For 7 crystals of space group C222, the table gives the band gaps as obtained from HSE06@PBE calculations carried out with GPAW. The atomic positions and cell shapes had already been relaxed with PBE before the present calculations. No calculation enters the mean atomic mass. It follows from the formula of each crystal.

| crystal | mean atomic mass (u) | band gap (eV) |
|---|---|---|
| MgZn2O3 | 33.8 | 3.172 |
| Si8GeSnC10 | 26.8 | 2.169 |
| Zr2GeO6 | 39.0 | 6.183 |
| HfSi2O6 | 36.7 | 6.623 |
| Si2GeS6 | 35.7 | 2.275 |
| AlGa2In2N5 | 46.6 | 1.648 |
| Hf2GeO6 | 58.4 | 6.013 |

The mean atomic mass does not follow the band gap in any recognisable way here. The band gap ranges from 1.648 eV for AlGa2In2N5 to 6.623 eV for HfSi2O6. The mean band gap is 5.498 eV for the 4 crystals that contain oxygen and 2.031 eV for all other crystals in the table.